# A comparison of defect formation energy and density of states near the Fermi level for germanium vacancies

The 17 germanium vacancies in the table below are compared by their defect formation energy and density of states near the Fermi level, which were computed with GPAW at the PBEsol level.

```
crystal,crystal structure,defect,defect formation energy (eV),DOS within 0.4 eV of the Fermi level (states/eV per atom)
Ge3Sn,P6_3mc,"Ge vacancy (next to 3 Ge and 1 Sn), cell of 31 atoms",1.7,0.24
W5Si6Ge4,Cm,"Ge vacancy (site 1 of 4), cell of 29 atoms",1.6,0.32
Ge5C,I-4m2,"Ge vacancy (site 1 of 3), cell of 29 atoms",0.3,0.15
SiGe2Pb,P-4m2,"Ge vacancy, cell of 31 atoms",1.1,0.30
Ge9Sn,R3m,"Ge vacancy (site 7 of 9), cell of 29 atoms",2.3,0.23
Ge,diamond,"Ge vacancy, cell of 31 atoms",2.5,0.23
Si7Ge,R3,"Ge vacancy, cell of 31 atoms",2.7,0.19
Ge7Sn3,R3m,"Ge vacancy (site 2 of 7), cell of 29 atoms",2.1,0.25
Ti2SiGe,Pmmm,"Ge vacancy, cell of 31 atoms",2.3,0.72
Ge7C,C2/m,"Ge vacancy (site 1 of 5), cell of 31 atoms",2.0,0.18
ZrGeSb,P4/nmm,"Ge vacancy, cell of 23 atoms",2.2,0.41
Si2Ge5Sn,P3m1,"Ge vacancy (next to 3 Si and 1 Sn), cell of 31 atoms",1.3,0.23
In2GeTe4,–,"Ge vacancy, sheet, cell of 27 atoms",1.0,0.56
WSiGe,Amm2,"Ge vacancy (next to 2 Ge, 3 Si and 5 W), cell of 23 atoms",1.9,0.35
Ge5Sn,P3m1,"Ge vacancy (site 4 of 5), cell of 23 atoms",2.2,0.25
Pt4Si3Ge,Pmn2_1,"Ge vacancy, cell of 31 atoms",0.7,0.24
Ti3Co3SiGe2,P-6,"Ge vacancy (next to 6 Co and 3 Ti), cell of 26 atoms",2.8,0.81
```

The density of states near the Fermi level does not follow the defect formation energy in any obvious pattern across this set of crystals. Of all the crystals in the table, the Ge vacancy in Ti3Co3SiGe2 has the highest defect formation energy at 2.8 eV, while the Ge vacancy in Ge5C has the lowest defect formation energy at 0.3 eV. The defects are taken to be neutral, and their energies are given for atoms exchanged with the pure elements.